This table collects calculated band gaps for 7 crystals of space group P4/nmm, obtained with HSE06 as implemented in VASP 6.6.1. Before these calculations, all structures had been relaxed with PBEsol. No calculation is needed for the mean atomic mass, which is determined by the formula.

```
crystal      band gap (eV)  mean atomic mass (u)
Na2BH4ClO4           6.692                  13.4
Na2AlH4ClO4          6.443                  14.7
Na2GaH4ClO4          6.121                  18.3
Na2InH4ClO4          5.210                  22.0
LaCuSO               2.897                  62.6
ZrSO                 1.548                  46.4
NaAgO                0.568                  49.0
```

For band gap, the extremes are Na2BH4ClO4 with 6.692 eV and NaAgO with 0.568 eV. Across the table, band gap and mean atomic mass tend to move in opposite directions: where the band gap is larger, the mean atomic mass is mostly lower. One case against the tendency: LaCuSO, with a larger band gap than ZrSO (2.897 eV against 1.548 eV), has a mean atomic mass of 62.6 u, which is higher than the 46.4 u of ZrSO.